**Bulk modulus, density, mean nearest-neighbour distance and shear modulus computed for crystals of four elements**

Calculations with PET-MAD-S 1.6 in UPET 0.3.1 gave the bulk modulus, density, mean nearest-neighbour distance and shear modulus of the 16 crystals of four elements listed here.

```
crystal      structure  bulk modulus (GPa)  density (g/cm³)  mean nearest-neighbour distance (Å)  shear modulus (GPa)
Si5Ge3SnC3          Pm               104.5            4.340                               2.0616                 62.8
ZrHfSi2S8         P422               106.2            4.340                               2.2552                 49.0
Al5GaIn2As8      I-4m2                64.3            4.435                               2.4878                 35.2
Al2In3Sb2P3         Cm                58.6            4.547                               2.4913                 29.8
Sc6Al3InN10         Pm               213.2            4.782                               2.1530                152.4
GaIn2As2P        I-4m2                60.3            5.185                               2.5212                 31.1
Na2Ag2TeSe        P4mm                34.7            5.457                               2.9115                 14.6
Zn2Cd2TeSe3       Pmm2                50.1            5.524                               2.5404                 20.5
Cd10Te8SeS          Pm                40.0            5.591                               2.7589                 12.8
HfTi5C3N3           Cm               259.2            6.699                               2.1250                176.6
Nb4VC2N3         P-6m2               250.8            7.554                               2.1987                178.2
Ta2SnPbS4        P-3m1                68.1            7.848                               2.5768                 26.1
TiTaSi2Ge2          C2               143.7            7.962                               2.5749                109.1
Cu2AuPdSn4        Pmm2                85.2            9.308                               2.6766                 24.6
Zr3Hf4C3N4        I4mm               214.5           10.479                               2.2797                153.9
HfTaW2N4            Cm               293.2           15.274                               2.1824                189.1
```

The shear modulus ranged from 12.8 GPa for Cd10Te8SeS to 189.1 GPa for HfTaW2N4. A higher shear modulus mostly went together with a higher bulk modulus. Not every crystal followed this tendency. GaIn2As2P, with a shear modulus of 31.1 GPa, had a higher shear modulus than Cu2AuPdSn4 (24.6 GPa), yet its bulk modulus of 60.3 GPa was lower than the 85.2 GPa of Cu2AuPdSn4.